Elastic constant C33 and lattice parameter a in a set of crystals of space group I4/mcm that contain cobalt

The table below gives the elastic constant C33 and lattice parameter a of 8 crystals of space group I4/mcm that contain cobalt, calculated with PBEsol in the unnamed code.

```
crystal  C33 (GPa)   a (Å)
In2Co           76  6.2303
CoPb2          149  6.5562
Hf2Co          219  6.1849
Al5Co          228  6.1961
CoGe2          283  5.6925
Ta2Co          399  6.0593
V2Co           402  5.6086
CoMo2          470  5.8769
```

Among these crystals, CoMo2 has the highest elastic constant C33 (470 GPa) and In2Co the lowest (76 GPa). On the whole, the elastic constant C33 and the lattice parameter a move in opposite directions: a higher elastic constant C33 mostly goes with a smaller lattice parameter a. The trend does not hold for CoPb2 and In2Co. Although CoPb2 has a higher elastic constant C33 (149 GPa versus 76 GPa), its lattice parameter a is larger, at 6.5562 Å compared with 6.2303 Å.